The table lists the density, density of states near the Fermi level, net spin moment per atom and degree of spin polarisation near the Fermi level of 10 crystals that contain cobalt, calculated with PBEsol in VASP.

| crystal | structure | density (g/cm³) | DOS within 0.2 eV of the Fermi level (states/eV per atom) | net moment per atom (μB) | degree of spin polarisation (%) |
|---|---|---|---|---|---|
| Fe3Co7 | Amm2 | 9.119 | 1.3 | 1.768 | 35.27 |
| Fe3CoNi3 | Cm | 8.889 | 1.0 | 1.574 | 58.10 |
| FeCoNi2 | F-43m | 9.024 | 1.1 | 1.365 | 66.69 |
| Co9Mo | P-6m2 | 9.538 | 0.9 | 1.319 | 41.87 |
| CrCo2Ge | Heusler | 8.893 | 0.6 | 1.000 | 98.10 |
| Co2Rh3Ru | C2/m | 11.681 | 1.5 | 0.443 | 1.88 |
| CoNiSn | P3m1 | 9.841 | 0.9 | 0.183 | 23.26 |
| Co5IrWMo | Amm2 | 13.559 | 0.8 | 0.182 | 2.11 |
| NaCoO2 | Pmmn | 4.954 | 0.8 | 0.160 | 67.59 |
| CoAgAu2Sn4 | P2/m | 10.417 | 0.5 | 0.046 | 6.27 |

Co5IrWMo has the highest density, 13.559 g/cm³, while NaCoO2 has the lowest, 4.954 g/cm³. Where the degree of spin polarisation near the Fermi level is higher, the density is usually lower. Compare FeCoNi2 with Fe3CoNi3: the degree of spin polarisation near the Fermi level is 66.69 % against 58.10 %, while the density is 9.024 g/cm³ against 8.889 g/cm³, so FeCoNi2 has the higher density despite the higher degree of spin polarisation near the Fermi level. FeCoNi2 and NaCoO2 have nearly the same degree of spin polarisation near the Fermi level, 66.69 % and 67.59 %, but clearly different densities: 9.024 g/cm³ and 4.954 g/cm³.